What follows is a table of mean nearest-neighbour distance, Poisson's ratio and shear modulus for 10 crystals of space group Amm2 that contain oxygen, computed with SevenNet-0 in SevenNet. Keep in mind that the mean atomic mass is simply worked out from the formula.

```
crystal,mean nearest-neighbour distance (Å),Poisson's ratio,mean atomic mass (u),shear modulus (GPa)
CsRbCu2O4,2.10,0.35,51,9.6
KZr2AlO6,1.98,0.33,34,23.6
MgHfTiO5,1.97,0.32,41,59.4
BaSrRu2O6,2.14,0.32,52,54.8
K2CuAuO4,2.08,0.32,50,15.8
CaHf2PbO6,2.13,0.28,70,63.0
SrCaHf2O6,2.16,0.28,58,65.1
BaHf2PbO6,2.20,0.28,80,75.3
BaCaSn2O6,2.17,0.27,51,70.8
SrHf2PbO6,2.17,0.26,75,74.9
```

Crystals with a higher shear modulus mostly have a lower Poisson's ratio, though not in every case. BaHf2PbO6 goes against this: its shear modulus is higher than that of BaCaSn2O6 (75.3 GPa against 70.8 GPa), yet its Poisson's ratio is higher, 0.28 against 0.27. Going down the group in CaHf2PbO6 63.0 GPa, SrHf2PbO6 74.9 GPa, BaHf2PbO6 75.3 GPa, the shear modulus rises at every step.